For 7 sheets that contain yttrium, the table gives mean nearest-neighbour distance and work function as calculated with PBE+D3(BJ) in GPAW.

| crystal | form | mean nearest-neighbour distance (Å) | work function (eV) |
|---|---|---|---|
| YCBr | 2 layers | 2.173 | 4.54 |
| YCI | single layer | 2.246 | 4.36 |
| YScCl2 | 2 layers | 2.595 | 4.54 |
| YNbSe4 | 2 layers | 2.626 | 5.71 |
| YCl | turned 180°, Cl over Y | 2.759 | 4.77 |
| YTe3 | single layer | 3.096 | 4.74 |
| LaYTe6 | single layer | 3.128 | 4.87 |

The work function is largest for YNbSe4 and smallest for YCI, at 5.71 eV and 4.36 eV. Crystals with a larger mean nearest-neighbour distance mostly have a larger work function as well. One exception is YTe3. Its mean nearest-neighbour distance is larger than that of YNbSe4, 3.096 Å against 2.626 Å, but its work function is smaller, 4.74 eV against 5.71 eV. YScCl2 and YNbSe4 have nearly the same mean nearest-neighbour distance, 2.595 Å and 2.626 Å, but clearly different work functions, 4.54 eV and 5.71 eV.